The table lists 8 films with (11-20) faces. For each, it gives the work function and density of states near the Fermi level. All values were calculated with optB88-vdW in CP2K 2026.2. The crystal structures were relaxed beforehand with PBEsol.

| crystal | crystal structure | film | work function (eV) | DOS within 0.2 eV of the Fermi level (states/eV per atom) |
|---|---|---|---|---|
| AgInTe2(11-20) | R-3m | 6.3 Å | 4.837 | 0.545 |
| ZrHfN2(11-20) | P-6m2 | 4.7 Å | 3.868 | 0.642 |
| Nb2CN(11-20) | P-6m2 | 6.0 Å | 4.344 | 0.642 |
| YZrHCl(11-20) | R3m | 5.3 Å | 3.242 | 1.013 |
| CdAu(11-20) | R-3m | 7.5 Å | 4.600 | 0.416 |
| SrHfBiSb(11-20) | R3m | 6.4 Å | 3.723 | 0.927 |
| VMoN2(11-20) | P-6m2 | 5.6 Å | 4.338 | 0.613 |
| TiTaC(11-20) | P3m1 | 7.6 Å | 3.577 | 0.763 |

- The top value of the density of states near the Fermi level belongs to YZrHCl(11-20): 1.013 states/eV per atom. The bottom value belongs to CdAu(11-20): 0.416 states/eV per atom.
- A higher density of states near the Fermi level mostly goes with a smaller work function. The link is not strict.
- AgInTe2(11-20) and CdAu(11-20) break this trend. AgInTe2(11-20) has the higher density of states near the Fermi level of the two, 0.545 states/eV per atom against 0.416 states/eV per atom. Yet its work function is larger: 4.837 eV against 4.600 eV.